This file covers 7 films that contain nickel. Their density of states near the Fermi level and work function are results of calculations with WC in SIESTA, not measured values. All calculations start from structures previously relaxed with r2SCAN.

```
crystal         crystal structure    film  DOS within 0.2 eV of the Fermi level (states/eV per atom)  work function (eV)
AlGaNi2(110)              Heusler   4.1 Å                                                        0.7                4.71
Ni3Ge(311)             Cu3Au type   4.3 Å                                                        1.1                4.62
Al3NiPt(11-20)               P3m1   8.2 Å                                                        0.3                4.59
HfCoNiSi2(010)               C2/m   5.5 Å                                                        0.9                4.46
GaNi7P2(100)               I4/mmm   5.4 Å                                                        0.6                4.42
Ni3Sn(10-10)             P6_3/mmc   9.1 Å                                                        1.1                4.39
La2InNi2(100)              P4/mbm  11.3 Å                                                        0.8                2.13
```

The work function ranges from 2.13 eV for La2InNi2(100) to 4.71 eV for AlGaNi2(110). Within the present data, the work function gives little indication of the density of states near the Fermi level.